**Crystals that contain gallium, with calculated band gaps**

For 9 crystals that contain gallium, the band gaps were calculated with HSEsol, using the unnamed code. The results are given in the following table. The crystal structures had been relaxed beforehand with a different method, PBE. The mean atomic mass in the table is not a result of the calculations. It follows directly from the chemical formula.

```
crystal,mean atomic mass (u),band gap (eV)
GaSb3As4 (R3m),91.84,0.506
LuGa3O6 (Cm),48.01,3.821
Ga3InN4 (P3m1),47.50,1.645
Ga2PN (P3m1),46.11,0.000
Ga2PN (P-4m2),46.11,0.235
GaN (wurtzite),41.87,2.883
GaN (WC type),41.87,0.000
ScGaO3 (Cm),32.54,4.434
ScAlGaN3 (C2/c),30.61,3.257
```

For the 6 entries that contain nitrogen, the mean band gap comes to 1.337 eV. The rest of the table averages 2.920 eV. In this table the band gap and the mean atomic mass show no clear relation.